Below are the surface energy, minimum direct gap and ionisation energy for 14 films with (11-20) faces that contain tellurium. I computed every value with r2SCAN in VASP.

\begin{tabular}{lrrrrr}
\hline
crystal & crystal structure & film & surface energy (J/m²) & minimum direct gap (eV) & ionisation energy (eV) \\
\hline
SnPbTeSe(11-20) & R3m & 6.6 Å & 0.4 & 0.8 & 4.58 \\
ScCuTe2(11-20) & P3m1 & 4.2 Å & 0.3 & 1.3 & 5.25 \\
MgZn4Te5(11-20) & R3m & 6.5 Å & 0.3 & 2.4 & 5.55 \\
MgCdTe2(11-20) & R3m & 11.4 Å & 0.3 & 2.3 & 5.79 \\
GaHgSbTe(11-20) & R3m & 6.6 Å & 0.3 & 0.9 & 5.08 \\
Zn5Te4Se(11-20) & R3m & 8.5 Å & 0.3 & 2.2 & 5.55 \\
MgZnTe2(11-20) & P3m1 & 8.8 Å & 0.3 & 2.8 & 5.87 \\
ZnCdTe2(11-20) & P3m1 & 13.3 Å & 0.2 & 1.9 & 5.50 \\
SnPb4Te5(11-20) & R-3m & 4.5 Å & 0.2 & 1.3 & 4.85 \\
Ge3Sn2Te4Se(11-20) & R3m & 4.3 Å & 0.2 & 1.1 & 4.95 \\
ZnCdHgTe3(11-20) & P3m1 & 4.5 Å & 0.2 & 2.1 & 5.52 \\
Cd2Hg2Te3Se(11-20) & R3m & 4.6 Å & 0.2 & 1.8 & 5.48 \\
Hg2TeS(11-20) & R3m & 6.6 Å & 0.2 & 1.0 & 5.42 \\
GaInTe2(11-20) & R-3m & 4.3 Å & 0.2 & 0.8 & 5.49 \\
\hline
\end{tabular}

I split the table: the 3 crystals that contain magnesium average 2.5 eV in minimum direct gap, the remaining ones 1.4 eV. On the whole the ionisation energy goes up with the minimum direct gap, with some exceptions. One exception is SnPb4Te5(11-20): its minimum direct gap is larger than that of GaInTe2(11-20) (1.3 eV against 0.8 eV), yet its ionisation energy is lower (4.85 eV against 5.49 eV).